# Crystals of three elements: densities of states near the Fermi level

The table below covers 14 crystals of three elements. The densities of states near the Fermi level in it were calculated with LDA, using SIESTA. One thing to keep in mind: the structures were relaxed beforehand with a different method, PBEsol. The mean atomic mass is set by the formula alone, and the calculations don't enter into it.

```
crystal            DOS within 0.2 eV of the Fermi level (states/eV per atom)  mean atomic mass (u)
Co4BC (I422)                                                            1.19                 43.09
Zr2InCo2 (P4/mbm)                                                       0.89                 83.03
IrRu3Ge4 (R3)                                                           0.71                 98.24
CrMoN2 (Pmm2)                                                           0.60                 43.99
Al3InAu2 (Fmm2)                                                         0.35                 98.28
Li2MgTl (Heusler)                                                       0.31                 60.64
Zr3CN2 (Immm)                                                           0.28                 52.28
CuAg2Sn (Pmn2_1)                                                        0.27                 99.50
SrSnP (P4/nmm)                                                          0.26                 79.10
TaSiAs (P4/nmm)                                                         0.25                 94.65
NiRhAs (P4/nmm)                                                         0.17                 78.84
CoNi2Si6 (Immm)                                                         0.15                 38.31
Hf2TiC3 (P-3m1)                                                         0.15                 73.48
NaZnSb (P4/nmm)                                                         0.09                 70.04
```

Among these crystals, Co4BC has the highest density of states near the Fermi level, 1.19 states/eV per atom, while NaZnSb has the lowest, 0.09 states/eV per atom. Knowing the density of states near the Fermi level of a crystal in this table doesn't really tell you much about its mean atomic mass. Take the 3 crystals that contain cobalt. Their mean density of states near the Fermi level is 0.74 states/eV per atom. For the remaining crystals it's 0.31 states/eV per atom.